For 15 crystals that contain cobalt I computed the density of states near the Fermi level, volume per atom, Young's modulus and elastic constant C11 with PBEsol in VASP 6.6.1. The table gives the results.

```
crystal,DOS within 0.2 eV of the Fermi level (states/eV per atom),volume per atom (Å³),Young's modulus (GPa),C11 (GPa)
Co2IN (P-4m2),1.12,15.232,35.64,149.2
CoPdSi4 (P4/mmm),0.21,13.979,143.07,242.2
TiCo2Sn (Heusler),0.43,13.525,217.56,263.8
HfCo2 (cubic Laves),1.33,12.867,263.83,319.6
CoNi2Pt3 (P4/mmm),1.35,12.863,291.99,444.1
Co2AgMo (P4/mmm),1.29,12.735,214.15,326.9
Al4CoRh2Ru (P4mm),0.30,12.697,305.03,355.9
NbCo2Rh (P4/mmm),0.86,12.466,377.00,416.3
NbCo4Mo (F-43m),1.80,11.877,316.62,416.6
AlGaCo2 (Heusler),0.59,11.338,249.67,272.1
Fe2CoGe (F-43m),0.48,11.167,231.08,284.8
MnCo (CsCl type),0.91,11.072,291.41,329.9
CoCu (P-3m1),0.58,10.866,209.95,323.1
CoNi3 (Cu3Au type),1.52,10.387,285.39,318.7
FeCoO2 (P4/mmm),0.91,9.358,46.61,222.9
```

The Young's modulus ranges from 35.64 GPa for Co2IN to 377.00 GPa for NbCo2Rh. As a tendency, I see a higher elastic constant C11 in the crystals whose Young's modulus is higher.

One exception is AlGaCo2: its Young's modulus is higher than that of CoCu (249.67 GPa against 209.95 GPa), yet its elastic constant C11 is lower (272.1 GPa against 323.1 GPa). I find a further exception in Co2AgMo and CoNi3. For Co2AgMo I get a Young's modulus of 214.15 GPa and an elastic constant C11 of 326.9 GPa, whereas CoNi3, with the higher Young's modulus of 285.39 GPa, has an elastic constant C11 of 318.7 GPa, which is lower.